### Table of calculated mean nearest-neighbour distance and band gap: crystals of space group C2

The values in this table come from PBE calculations in VASP and cover the mean nearest-neighbour distance and band gap of 8 crystals of space group C2.

| crystal | mean nearest-neighbour distance (Å) | band gap (eV) |
|---|---|---|
| LiFeAs2O7 | 1.7680 | 0.65 |
| Au2SbAsO8 | 1.8648 | 1.79 |
| Zr2HfO6 | 1.9589 | 4.59 |
| Ge3Pb2C5 | 2.0559 | 0.94 |
| Hf2Nb4B5 | 2.2812 | 0.00 |
| ZrWS4 | 2.3121 | 0.00 |
| Nb6AsP5 | 2.5370 | 0.00 |
| In2TeS2 | 2.6492 | 0.00 |

Where the mean nearest-neighbour distance is larger, the band gap is mostly smaller. Zr2HfO6 departs from this tendency: its mean nearest-neighbour distance is larger than that of LiFeAs2O7 (1.9589 Å against 1.7680 Å), yet its band gap is larger (4.59 eV against 0.65 eV). Of all entries, In2TeS2 reaches the largest mean nearest-neighbour distance (2.6492 Å), while LiFeAs2O7 shows the smallest (1.7680 Å).